# Worked example: density of states near the Fermi level and surface energy of films with (10-10) faces

Below you will find 7 films with (10-10) faces, together with their density of states near the Fermi level and surface energy. These numbers were calculated using the unnamed plane-wave code and r2SCAN.

```
crystal	crystal structure	film	DOS within 0.2 eV of the Fermi level (states/eV per atom)	surface energy (J/m²)
Nb2N3(10-10)	P-3m1	10.4 Å	0.3	2.11
Zn5Au(10-10)	P-62m	16.5 Å	0.2	1.01
CuSn(10-10)	NiAs type	7.1 Å	0.5	0.89
Pd(10-10)	hcp	4.8 Å	1.7	1.48
Pt2Si(10-10)	P-62m	11.2 Å	0.3	1.56
HfN(10-10)	NiAs type	5.4 Å	0.2	2.09
Ti2GaC(10-10)	P6_3/mmc	10.5 Å	0.6	2.75
```

Sorting the table by surface energy does not put the density of states near the Fermi level into any recognisable order.